Using PBE+D3(BJ) in VASP, we calculated the lattice parameter a and elastic constant C12 of 7 crystals of space group P3_221, which the table below summarizes.

```
crystal   a (Å)  C12 (GPa)
S        4.3258        5.0
Te       4.3136       12.1
HgTe     4.5259       14.2
HgS      4.1650        9.0
SnO2     5.1978       15.1
HgSe     4.2846       14.2
CdSe     4.1269        3.4
```

Values of the elastic constant C12 lie between 3.4 GPa, for CdSe, and 15.1 GPa, for SnO2. A larger lattice parameter a is, in most cases, accompanied by a higher elastic constant C12. S departs from this trend. Its lattice parameter a is larger than that of HgSe (4.3258 Å against 4.2846 Å), yet its elastic constant C12 is lower (5.0 GPa against 14.2 GPa). The lattice parameter a of S (4.3258 Å) is close to that of Te (4.3136 Å), whereas their elastic constant C12 differs clearly, 5.0 GPa compared with 12.1 GPa.